For each of 8 crystals of space group I-4, the table gives the elastic constant C33, density, minimum optical phonon frequency and elastic constant C12 as calculated with PET-OMAD-S in UPET 0.3.1.

\begin{tabular}{lrrrr}
\hline
crystal & C33 (GPa) & density (g/cm³) & min. optical phonon at Γ (cm⁻¹) & C12 (GPa) \\
\hline
SiGeO4 & 63.5 & 2.95 & 156.6 & -16.78 \\
Li3AgH8N4 & 48.7 & 2.39 & 54.5 & 16.56 \\
Ga2HgS4 & 58.1 & 5.00 & 57.4 & 25.42 \\
InCdSbS4 & 29.2 & 4.29 & 30.3 & 26.44 \\
GaCdSbS4 & 37.0 & 4.15 & 46.5 & 33.04 \\
AlCdSbS4 & 39.4 & 3.75 & 47.6 & 33.11 \\
BeCdSi2As4 & 105.6 & 4.68 & 71.1 & 52.63 \\
BaSrWMoO8 & 88.0 & 5.67 & 68.5 & 56.69 \\
\hline
\end{tabular}

On the whole, the minimum optical phonon frequency rises with the elastic constant C33. For BeCdSi2As4 and SiGeO4 the order is different: BeCdSi2As4 has the higher elastic constant C33 (105.6 GPa versus 63.5 GPa), while its minimum optical phonon frequency (71.1 cm⁻¹) is lower than that of SiGeO4 (156.6 cm⁻¹).